Scope: 7 aluminium vacancies in crystals that contain platinum. Quantities: maximum shift of a host atom and outward shift of the neighbours. Method: r2SCAN, run in VASP.

```
crystal,crystal structure,defect,max. shift of a host atom (Å),mean outward shift of neighbours (Å)
Al3Pt2,P-3m1,"Al vacancy (6-fold site), cell of 29 atoms",0.0,-0.04
AlPt3,I4/mcm,"Al vacancy, cell of 31 atoms",0.1,-0.02
Al6CuPt2,P-3m1,"Al vacancy (next to 6 Al and 4 Pt), cell of 35 atoms",0.1,0.00
Al2Pt,antifluorite,"Al vacancy, cell of 23 atoms",0.1,0.06
AlPt,P2_13,"Al vacancy, cell of 31 atoms",0.1,0.01
Al4Ni3Pt,P4/mmm,"Al vacancy (13-fold site), cell of 31 atoms",0.1,-0.02
LiAl2Pt,Heusler,"Al vacancy, cell of 31 atoms",0.6,-0.24
```

The maximum shift of a host atom does not follow the outward shift of the neighbours in any clear way here. The extremes of outward shift of the neighbours are 0.06 Å for the Al vacancy in Al2Pt and -0.24 Å for the Al vacancy in LiAl2Pt.